Using MACE-MPA-0+D3(BJ) in MACE 0.3.16, we computed the minimum optical phonon frequency and Poisson's ratio of 15 crystals that contain lanthanum. The table summarizes these results.

\begin{tabular}{lrr}
\hline
crystal & min. optical phonon at Γ (cm⁻¹) & Poisson's ratio \\
\hline
LiLaSn2O6 (Fm-3m) & -251.6 & 0.28 \\
LaIn2SbO6 (P-3m1) & -138.1 & 0.33 \\
LaTaSn2O6 (C2/m) & -76.7 & 0.32 \\
LaLuSe3 (Pnma) & 28.8 & 0.30 \\
LaAlTe3 (P3m1) & 31.3 & 0.28 \\
La2ZnO4 (I4/mmm) & 35.5 & 0.32 \\
KLaZr2O6 (Pmm2) & 49.1 & 0.29 \\
K2LaLuTe4 (C2/m) & 51.1 & 0.25 \\
LaAl2BiO6 (P-3m1) & 70.1 & 0.41 \\
KLaC2O6 (Cm) & 75.2 & 0.25 \\
LaYSc2O6 (P-3m1) & 81.8 & 0.31 \\
CsLaAu4O8 (I-4) & 83.7 & 0.35 \\
NaLaTe2 (R-3m) & 88.8 & 0.23 \\
LaGaBi2O6 (R3) & 96.6 & 0.36 \\
LaYAl2O6 (P-3m1) & 99.2 & 0.35 \\
\hline
\end{tabular}

The table gives no clear link between the Poisson's ratio and the minimum optical phonon frequency. Among these crystals, the Poisson's ratio is highest for LaAl2BiO6 (0.41). It is lowest for NaLaTe2 (0.23). For the 3 crystals that contain tellurium, the Poisson's ratio averages 0.25. For the others, it averages 0.32. We report imaginary phonon frequencies as negative numbers in the table. Any such entry marks the structure as unstable in its present form.